Calculations with LDA in Quantum ESPRESSO 7.5 supply the band gap, density and lattice parameter a of the 11 crystals of space group P4_2/mnm gathered in the following table.

| crystal | band gap (eV) | density (g/cm³) | a (Å) |
|---|---|---|---|
| Ge | 0.9 | 4.8 | 5.5220 |
| AlN | 4.0 | 3.2 | 5.2591 |
| NbO2 | 0.0 | 6.0 | 4.8900 |
| BeO | 7.5 | 3.0 | 4.5529 |
| GaP | 1.0 | 4.0 | 6.5842 |
| InP | 0.7 | 4.7 | 7.1029 |
| ZnO | 0.8 | 5.7 | 5.4402 |
| TiO2 | 1.9 | 4.4 | 4.5537 |
| VO2 | 0.0 | 4.9 | 4.5326 |
| CdO | 0.0 | 6.5 | 6.0068 |
| MoO2 | 0.0 | 6.7 | 4.8748 |

At the top of the range in lattice parameter a stands InP with 7.1029 Å, while VO2, with 4.5326 Å, sits at the bottom. Here the lattice parameter a and the band gap appear to vary independently of each other.